# Calculated density and volume per atom of crystals that contain boron

Using VASP with PBE, I obtained the density and volume per atom of 10 crystals that contain boron, listed in the table below. Unlike the other columns, the mean atomic mass was not calculated but obtained from the formula.

```json
[
  {"crystal": "NaTi2B6", "structure": "Fm-3m", "density (g/cm³)": 3.50, "mean atomic mass (u)": 20.4, "volume per atom (Å³)": 9.7},
  {"crystal": "Sc3B2N", "structure": "P4mm", "density (g/cm³)": 3.38, "mean atomic mass (u)": 28.4, "volume per atom (Å³)": 14.0},
  {"crystal": "B5As2", "structure": "Fd-3m", "density (g/cm³)": 4.31, "mean atomic mass (u)": 29.1, "volume per atom (Å³)": 11.2},
  {"crystal": "Al2BAs2", "structure": "P-3m1", "density (g/cm³)": 4.38, "mean atomic mass (u)": 42.9, "volume per atom (Å³)": 16.3},
  {"crystal": "B2As3", "structure": "Cm", "density (g/cm³)": 5.15, "mean atomic mass (u)": 49.3, "volume per atom (Å³)": 15.9},
  {"crystal": "Zr2TiB2", "structure": "Amm2", "density (g/cm³)": 5.67, "mean atomic mass (u)": 50.4, "volume per atom (Å³)": 14.8},
  {"crystal": "InBSe2", "structure": "P-3m1", "density (g/cm³)": 6.02, "mean atomic mass (u)": 70.9, "volume per atom (Å³)": 19.6},
  {"crystal": "Ta2B2O", "structure": "P-3m1", "density (g/cm³)": 12.46, "mean atomic mass (u)": 79.9, "volume per atom (Å³)": 10.7},
  {"crystal": "Cs2B", "structure": "P6_3/mmc", "density (g/cm³)": 2.67, "mean atomic mass (u)": 92.2, "volume per atom (Å³)": 57.3},
  {"crystal": "Tl2B", "structure": "I4/mcm", "density (g/cm³)": 10.34, "mean atomic mass (u)": 139.9, "volume per atom (Å³)": 22.5}
]
```

The volume per atom ranges from 9.7 Å³ for NaTi2B6 to 57.3 Å³ for Cs2B. There is a general tendency for the volume per atom to be larger when the mean atomic mass is higher. For Ta2B2O and Al2BAs2, the trend is reversed: Ta2B2O has the higher mean atomic mass of the two (79.9 u and 42.9 u), but the volume per atom of Ta2B2O (10.7 Å³) is smaller than that of Al2BAs2 (16.3 Å³).